This section turns to 11 crystals that contain selenium, whose band gap, effective electron mass, formation energy and volume per atom were computed with r2SCAN+D3(BJ) as implemented in VASP and are listed in the table that follows.

| crystal | band gap (eV) | electron mass (mₑ) | formation energy (eV/atom) | volume per atom (Å³) |
|---|---|---|---|---|
| Sn3SeS5 (P3m1) | 1.2 | 0.422 | −0.57 | 23.48 |
| Hf4SeS7 (P3m1) | 0.9 | 0.639 | −1.85 | 22.79 |
| W3Se2S4 (Cm) | 1.1 | 0.571 | −0.85 | 18.81 |
| SbAs3Se6 (Pmc2_1) | 0.6 | 0.320 | −0.14 | 25.49 |
| Cd5HgSe3S3 (P3m1) | 0.8 | 0.100 | −0.67 | 26.86 |
| In5BiSe9 (Cm) | 1.0 | 0.396 | −0.63 | 26.32 |
| WSe3 (P4/ncc) | 0.6 | 0.365 | −0.13 | 28.57 |
| In8Se7S (R3m) | 0.8 | 0.122 | −0.67 | 29.33 |
| GaBiTeSe2 (R3m) | 0.4 | 0.243 | −0.35 | 27.35 |
| Ga2In2Se3S (P3m1) | 1.1 | 0.157 | −0.66 | 26.16 |
| W3MoTe2SeS5 (Pm) | 0.8 | 0.655 | −0.71 | 20.32 |

On the whole, crystals with a larger effective electron mass tend to have a smaller volume per atom, although the tendency is not without exceptions. The comparison between WSe3 and Ga2In2Se3S does not fit this picture. The effective electron mass of WSe3 is 0.365 mₑ, larger than the 0.157 mₑ of Ga2In2Se3S, but the volume per atom of WSe3 is larger, at 28.57 Å³ compared with 26.16 Å³.